# Formation energy and band gap of crystals of space group C2/m that contain silicon, calculated values

For 9 crystals of space group C2/m that contain silicon, we calculated the formation energy and band gap with PBEsol, using ABINIT 10.8.3. The results are given below. Mean atomic masses are obtained from the formula and are not results of the calculations.

\begin{tabular}{lrrr}
\hline
crystal & formation energy (eV/atom) & mean atomic mass (u) & band gap (eV) \\
\hline
W2MoSi6 & -0.496 & 70 & 0.00 \\
WMoSi4 & -0.522 & 65 & 0.00 \\
Sr6Si2SO & -1.161 & 63 & 0.59 \\
In2Si2O7 & -2.313 & 36 & 2.86 \\
Y2Si2O7 & -3.315 & 31 & 4.86 \\
ScInSi2O7 & -2.783 & 30 & 3.58 \\
Ga2Si2O7 & -2.390 & 28 & 3.72 \\
Si3SnO8 & -2.431 & 28 & 3.34 \\
Sc2Si2O7 & -3.260 & 23 & 4.45 \\
\hline
\end{tabular}

Where the band gap is larger, the formation energy is usually lower. Compared with ScInSi2O7, Ga2Si2O7 has a larger band gap (3.72 eV against 3.58 eV) but a higher formation energy (−2.390 eV/atom against −2.783 eV/atom), contrary to the trend.

PBEsol usually gives band gaps smaller than measured values.